The net spin moment per atom, layer spacing and density of states near the Fermi level shown below for 9 sheets that contain iron were calculated with rev-vdW-DF2, with every run done in VASP.

| crystal | form | net moment per atom (μB) | layer spacing (Å) | DOS within 0.2 eV of the Fermi level (states/eV per atom) |
|---|---|---|---|---|
| FeBiSbTe4 | 2 layers | 0.5 | 13.5876 | 0.8 |
| FeTe | 3 layers | 1.0 | 6.5648 | 0.7 |
| FeCl2 | parallel, Cl over Cl | 1.3 | 6.3544 | 0.8 |
| LiFeI4 | 2 layers | 0.7 | 6.6523 | 0.9 |
| Ga2FeS4 | 2 layers | 0.5 | 12.2470 | 0.6 |
| Fe2PBr | 3 layers | 1.1 | 5.8078 | 0.7 |
| FeCuI4 | 2 layers | 0.8 | 6.6296 | 1.0 |
| Fe2AsCl | 4 layers | 1.2 | 6.0401 | 0.5 |
| Fe2TeSe | 4 layers | 0.9 | 6.1265 | 0.7 |

Where the net spin moment per atom is larger, the layer spacing is usually smaller. Compare FeCl2 and Fe2PBr. The net spin moment per atom of FeCl2 (1.3 μB) is larger than that of Fe2PBr (1.1 μB), but the layer spacing of FeCl2 (6.3544 Å) is larger than that of Fe2PBr (5.8078 Å).